**Selenium vacancies: calculated defect formation energy and density of states near the Fermi level**

The table below lists the defect formation energy and density of states near the Fermi level of 10 selenium vacancies. All values were calculated with PBEsol in GPAW 26.7.0.

| crystal | crystal structure | defect | defect formation energy (eV) | DOS within 0.4 eV of the Fermi level (states/eV per atom) |
|---|---|---|---|---|
| Y2TeSe | R-3m | Se vacancy, cell of 27 atoms | 4.297 | 0.530 |
| Ta4GaSe8 | F-43m | Se vacancy (3-fold site), cell of 25 atoms | 3.450 | 0.363 |
| NbWSe2S2 | – | Se vacancy (next to 2 Nb and 1 W), sheet, cell of 35 atoms | 2.483 | 0.422 |
| PtSe2 | CdI2 type | Se vacancy, cell of 26 atoms | 1.561 | 0.338 |
| GaIn2Te2Se | P3m1 | Se vacancy, cell of 23 atoms | 1.446 | 0.359 |
| CuSe2 | Pa-3 | Se vacancy, cell of 23 atoms | 0.981 | 0.567 |
| PdSe2 | Pa-3 | Se vacancy, cell of 23 atoms | 0.725 | 0.589 |
| GaIn2Se4 | – | Se vacancy (next to 1 Ga), sheet, cell of 27 atoms | 0.599 | 0.210 |
| Ge2Se3S | – | Se vacancy (site 3 of 3), sheet, cell of 35 atoms | 0.046 | 0.220 |
| YSe | I4/mmm | Se vacancy, −2% biaxial strain in the (001) plane, cell of 31 atoms | -0.088 | 0.493 |

Of all entries, the Se vacancy in PdSe2 shows the highest density of states near the Fermi level, at 0.589 states/eV per atom, while the Se vacancy in GaIn2Se4 shows the lowest density of states near the Fermi level, at 0.210 states/eV per atom. We find no clear connection between the density of states near the Fermi level and the defect formation energy for these crystals. The Se vacancy in Ta4GaSe8 and the Se vacancy in GaIn2Te2Se have nearly the same density of states near the Fermi level (0.363 states/eV per atom and 0.359 states/eV per atom), but their defect formation energy differs clearly: 3.450 eV for the Se vacancy in Ta4GaSe8 and 1.446 eV for the Se vacancy in GaIn2Te2Se.